## Computed elastic constant C13 and shear modulus of selected crystals of two elements

In the table, calculated values of the elastic constant C13 and shear modulus are given for 7 crystals of two elements. The calculations were performed with the unnamed code at the PBEsol level.

| crystal | structure | C13 (GPa) | shear modulus (GPa) |
|---|---|---|---|
| MgIn | R-3m | 34.7 | 19.31 |
| ScCo | CsCl type | 94.6 | 59.01 |
| MoSi2 | P6_222 | 130.7 | 159.45 |
| TaN | P6_3/mmc | 172.8 | 229.84 |
| GeO2 | P4_12_12 | 9.0 | 23.43 |
| AlN | wurtzite | 106.6 | 119.05 |
| PdSe | P4_2/m | 90.6 | 21.49 |

Of all entries, TaN has the highest elastic constant C13 and GeO2 the lowest, with 172.8 GPa and 9.0 GPa respectively. The shear modulus and the elastic constant C13 are found to rise together in most cases. GeO2 goes against this: its shear modulus is higher than that of MgIn (23.43 GPa against 19.31 GPa), yet its elastic constant C13 is lower (9.0 GPa against 34.7 GPa).